Density, volume per atom and shear modulus of crystals that contain zinc: calculated values

The table lists the density, volume per atom and shear modulus of 18 crystals that contain zinc, which I calculated with Stillinger-Weber in LAMMPS 22 Jul 2025.

```
crystal         structure  density (g/cm³)  volume per atom (Å³)  shear modulus (GPa)
Zn4HgTe5              I-4             6.22                 29.36                 18.9
Zn2Hg4Te3Se2S          Pm             7.37                 28.27                 18.0
Zn4Hg5Te6S3            P1             6.97                 28.14                 20.7
Zn3Te2Se           C222_1             5.55                 26.45                 28.0
Zn3CdTe2SeS          Pmm2             5.38                 26.05                 30.1
Zn3CdTe2SeS            Cm             5.38                 26.05                 29.6
Zn3Cd3Te2Se2S2         Pc             5.37                 26.04                 30.9
ZnHg2TeS2            Imm2             7.01                 26.00                 24.1
Zn2TeSe                Cm             5.46                 25.64                 31.5
Zn3CdHgSe5           Imm2             6.07                 24.72                 26.1
Zn2Cd2Hg2Se3S3         Pc             6.14                 24.57                 29.2
ZnCd3SeS3            Imm2             4.95                 24.24                 38.0
Zn3HgSe4               Pm             6.16                 24.00                 26.3
Zn5Te2SeS2           C222             5.03                 23.96                 30.9
Zn2CdHgSe2S2           Pm             5.81                 23.77                 30.9
Zn4TeSeS2              P1             4.83                 22.87                 35.2
ZnHgS2             Pmn2_1             6.13                 22.36                 27.1
Zn2CdHgS4              Pm             5.34                 22.24                 33.1
```

As a tendency, the crystals whose shear modulus is higher have a lower density. This does not hold for Zn2CdHgSe2S2 and Zn3CdTe2SeS (Cm). With 30.9 GPa against 29.6 GPa, Zn2CdHgSe2S2 has the higher shear modulus, yet its density is higher: 5.81 g/cm³ against 5.38 g/cm³. ZnHg2TeS2 and Zn4HgTe5 are a further exception: ZnHg2TeS2 has the higher shear modulus (24.1 GPa against 18.9 GPa), yet its density is higher than that of Zn4HgTe5 (7.01 g/cm³ against 6.22 g/cm³). At the top of the range in density is Zn2Hg4Te3Se2S with 7.37 g/cm³, at the bottom Zn4TeSeS2 with 4.83 g/cm³. For the 10 crystals that contain mercury, the density averages 6.32 g/cm³, while the others average 5.24 g/cm³.